LDA calculations in VASP give the work function and density of states near the Fermi level shown below for 16 films with (001) faces. Prior to these runs, each structure was relaxed with PBE.

\begin{tabular}{lrrrr}
\hline
crystal & crystal structure & film & work function (eV) & DOS within 0.2 eV of the Fermi level (states/eV per atom) \\
\hline
ZrTi2N3(001) & Immm & 13.9 Å & 3.715 & 0.40 \\
ZrSi2(001) & Cmcm & 7.4 Å & 4.523 & 0.40 \\
Fe5Ni7Ru2(001) & – & 9 Å, Ru at the surface & 4.837 & 1.55 \\
NbPS(001) & Immm & 18.0 Å & 5.397 & 0.43 \\
TiTa2C3(001) & Immm & 18.8 Å & 4.367 & 0.35 \\
W(001) & bcc & 9.5 Å & 4.455 & 1.00 \\
Al4Ni3(001) & C2/m & 4.6 Å & 4.522 & 0.59 \\
NaHg(001) & – & 8 Å, Hg at the surface & 3.236 & 0.44 \\
Fe(001) & bcc & 7.1 Å & 4.282 & 1.32 \\
TiSi2(001) & – & 9 Å, Ti at the surface & 3.950 & 0.78 \\
V2Cr3B5(001) & – & 7 Å, V at the surface & 4.571 & 0.83 \\
GaPt(001) & P2\_13 & 9.9 Å & 4.932 & 0.36 \\
AuSn4(001) & Ccce & 13.3 Å & 4.491 & 0.57 \\
Mg2Zn(001) & – & 10 Å, Mg at the surface & 4.009 & 0.35 \\
TiW2(001) & C2/m & 9.0 Å & 3.523 & 1.01 \\
Mo(001) & bcc & 7.9 Å & 4.262 & 1.42 \\
\hline
\end{tabular}

Across these crystals, the work function says little about the density of states near the Fermi level.